Collected below are the outward shift of the neighbours, maximum shift of a host atom and defect formation energy of 11 point defects in crystals that contain molybdenum, obtained from SevenNet-0+D3(BJ) calculations carried out with SevenNet.

| crystal | crystal structure | defect | mean outward shift of neighbours (Å) | max. shift of a host atom (Å) | defect formation energy (eV) |
|---|---|---|---|---|---|
| W3MoSe5S3 | P3m1 | Se vacancy (site 5 of 5), cell of 35 atoms | -0.05 | 0.2 | 3.3 |
| WMoSe4 | P-6m2 | Mo vacancy, cell of 23 atoms | -0.12 | 0.1 | 3.7 |
| MoSe2 | P6_3/mmc | Mo vacancy, cell of 23 atoms | -0.11 | 0.1 | 3.7 |
| Mo4Se3S5 | P3m1 | S vacancy (site 4 of 5), cell of 35 atoms | -0.07 | 0.1 | 3.2 |
| MoSeS | P-6m2 | S vacancy, cell of 23 atoms | -0.07 | 0.1 | 3.4 |
| WMoTeSe3 | P3m1 | Te vacancy, cell of 23 atoms | -0.02 | 0.1 | 2.0 |
| WMoTeS3 | P3m1 | Te vacancy, cell of 23 atoms | -0.02 | 0.1 | 1.5 |
| WMoS4 | P-6m2 | S vacancy (next to 3 Mo), +2% biaxial strain in the (0001) plane, cell of 23 atoms | -0.03 | 0.1 | 3.3 |
| MoS2 | P6_3/mmc | S vacancy, cell of 23 atoms | -0.03 | 0.1 | 3.1 |
| WMo2Se3S3 | Cm | S vacancy (site 1 of 3), cell of 26 atoms | 0.00 | 0.1 | 3.2 |
| Mo4Te2SeS5 | P3m1 | Se-on-S antisite (site 5 of 5), cell of 36 atoms | 0.04 | 0.0 | 0.4 |

Splitting the table, one finds a mean defect formation energy of 1.3 eV among the 3 crystals that contain tellurium and of 3.4 eV among the others. A higher defect formation energy generally goes along with a smaller outward shift of the neighbours in this table. Counter to this trend, the defect formation energy of the S vacancy in WMoS4 (3.3 eV) is higher than that of the S vacancy in Mo4Se3S5 (3.2 eV), and yet the outward shift of the neighbours of the S vacancy in WMoS4 (-0.03 Å) is larger than that of the S vacancy in Mo4Se3S5 (-0.07 Å). Each defect is taken as neutral, and its energy is stated for atoms exchanged with the pure elements.